Listed below are the change in volume per atom, distance to the site's neighbours and density of states near the Fermi level of 12 point defects in crystals that contain oxygen, as calculated in the unnamed code with HSE06.

| crystal | crystal structure | defect | change in volume (%) | mean distance to neighbours (Å) | DOS within 0.4 eV of the Fermi level (states/eV per atom) |
|---|---|---|---|---|---|
| Ba6NO3F2 | C2/m | Cs-doped, cell of 36 atoms | 1.553 | 3.036 | 0.15 |
| Ca3InO | Pm-3m | Cd-doped, cell of 35 atoms | −0.315 | 2.911 | 0.32 |
| Ba2Nb5O9 | P4/mmm | Ca-doped, cell of 32 atoms | −1.091 | 2.880 | 0.11 |
| Sr3NbAl2O9 | P-3m1 | 11.1% La | −0.061 | 2.689 | 0.26 |
| CdO | rock salt | S-doped, cell of 32 atoms | 3.296 | 2.524 | 0.01 |
| Zr4O | R-3 | Cl-doped, cell of 30 atoms | 2.423 | 2.449 | 0.45 |
| IrO2 | P4_2/mnm | As-doped, cell of 24 atoms | 5.690 | 2.194 | 0.32 |
| RuO2 | rutile | 6.25% Cd | 1.804 | 2.160 | 0.28 |
| BaNb4O6 | P4/mmm | Ta-doped, cell of 33 atoms | −0.002 | 2.065 | 0.16 |
| Nb4O5 | P4_2/nmc | Ti-doped, cell of 36 atoms | 0.112 | 2.010 | 0.16 |
| Ba3TiTa2O9 | P-3m1 | N-doped, cell of 45 atoms | 0.055 | 1.975 | 0.19 |
| SrCuO2 | P4/mmm | Ga-doped, cell of 32 atoms | 0.933 | 1.907 | 0.13 |

There is no evident relation in this table between the change in volume per atom of a crystal and its density of states near the Fermi level. Among these crystals, the density of states near the Fermi level is highest for Cl-doped Zr4O (0.45 states/eV per atom) and lowest for S-doped CdO (0.01 states/eV per atom).